**Survey of band gap and mean nearest-neighbour distance across crystals that contain aluminium**

Listed below are the band gap and mean nearest-neighbour distance of 12 crystals that contain aluminium, as obtained from calculations at the r2SCAN+rVV10 level with the unnamed plane-wave code.

| crystal | structure | band gap (eV) | mean nearest-neighbour distance (Å) |
|---|---|---|---|
| Al5Ni | I4/mcm | 0.00 | 2.5132 |
| AlBSeC | P3m1 | 0.00 | 2.0484 |
| BaNb2Al2Pb3O12 | I4mm | 1.37 | 2.0888 |
| AlPd | CsCl type | 0.00 | 2.6353 |
| AlBr3 | C2/m | 4.14 | 2.5001 |
| LaNbAlPbO6 | P4_2/mmc | 0.00 | 2.0867 |
| AlGaPN | P3m1 | 0.00 | 2.0306 |
| Al2Co | antifluorite | 0.00 | 2.4266 |
| Sr4TaNbAl2O12 | I4/mmm | 1.10 | 2.0763 |
| AlP | wurtzite | 2.26 | 2.3660 |
| Sc3AlO | Pm-3m | 0.00 | 2.3613 |
| Ba2NbAlO6 | Fm-3m | 3.48 | 2.1400 |

Within this set, the band gap offers no reliable guide to the mean nearest-neighbour distance. Among the crystals in the table, AlPd has the largest mean nearest-neighbour distance, at 2.6353 Å, and AlGaPN has the smallest mean nearest-neighbour distance, at 2.0306 Å.